## Calculated density and band gap of crystals of space group Cm that contain sulfur

This table holds the density and band gap for 13 crystals of space group Cm that contain sulfur. None of it is measured: the numbers were computed with PBEsol, using VASP.

| crystal | density (g/cm³) | band gap (eV) |
|---|---|---|
| Li4Sn2SO5 | 3.9 | 2.02 |
| Mg10TeSe8S | 3.3 | 1.80 |
| Mg3Zn3Se2S4 | 4.1 | 1.47 |
| Ge6TeS5 | 4.8 | 0.28 |
| Zr3Hf5S4 | 9.4 | 0.00 |
| Al4Te2SeS | 4.1 | 0.00 |
| Sb4Te3SeS2 | 6.0 | 0.00 |
| IrTeS | 9.7 | 0.00 |
| Sn2TeS | 6.1 | 0.00 |
| ZrPtTe2S2 | 7.1 | 0.00 |
| ZnAu2SnSe3S | 7.2 | 0.00 |
| Cu3SbTe3S | 6.1 | 0.00 |
| Hg5PbSe3S3 | 7.6 | 0.00 |

The highest density belongs to IrTeS, with 9.7 g/cm³, and the lowest density to Mg10TeSe8S, with 3.3 g/cm³. On the whole, the band gap goes down as the density goes up. Expect some exceptions. For Ge6TeS5 and Al4Te2SeS the rule breaks down. The density is 4.8 g/cm³ for Ge6TeS5 and 4.1 g/cm³ for Al4Te2SeS, while the band gap is 0.28 eV for Ge6TeS5 and 0.00 eV for Al4Te2SeS, so the band gap of Ge6TeS5 is larger.